# Exercise: comparing elastic constant C13, elastic constant C12, minimum optical phonon frequency and maximum zone-centre phonon frequency without LO shift across crystals of space group P4mm

We start from a table of 6 crystals of space group P4mm. The columns give the elastic constant C13, elastic constant C12, minimum optical phonon frequency and maximum zone-centre phonon frequency without LO shift, which were obtained from r2SCAN+rVV10 calculations run in the unnamed code.

```
crystal    C13 (GPa)  C12 (GPa)  min. optical phonon at Γ (cm⁻¹)  max. phonon at Γ, no LO shift (cm⁻¹)
BaSnO2         53.49      91.24                            137.4                                 356.6
HfTiPb2O6      93.08      89.75                             40.5                                 789.2
Ba2TiPbO6      78.70      87.98                             84.3                                 730.7
TiSnPb2O6      91.90      87.86                             37.8                                 772.3
ZrTiPb2O6      89.18      82.89                            -30.5                                 806.0
LaBiI2O2       17.10      33.22                             24.1                                 452.9
```

If we sort by elastic constant C12, BaSnO2 comes out on top with 91.24 GPa and LaBiI2O2 ends up last with 33.22 GPa. There is a clear tendency here: where the elastic constant C12 is higher, the minimum optical phonon frequency is usually higher too. Compare HfTiPb2O6 and Ba2TiPbO6. HfTiPb2O6 has the higher elastic constant C12, 89.75 GPa against 87.98 GPa. But its minimum optical phonon frequency, 40.5 cm⁻¹, is lower than the 84.3 cm⁻¹ of Ba2TiPbO6. Look at BaSnO2 next to HfTiPb2O6: an elastic constant C12 of 91.24 GPa against 89.75 GPa is hardly a difference, but a minimum optical phonon frequency of 137.4 cm⁻¹ against 40.5 cm⁻¹ clearly is. Before going on, check the phonon frequencies for negative values. A negative value here means the frequency is imaginary, and that in turn means the structure is not stable in this form.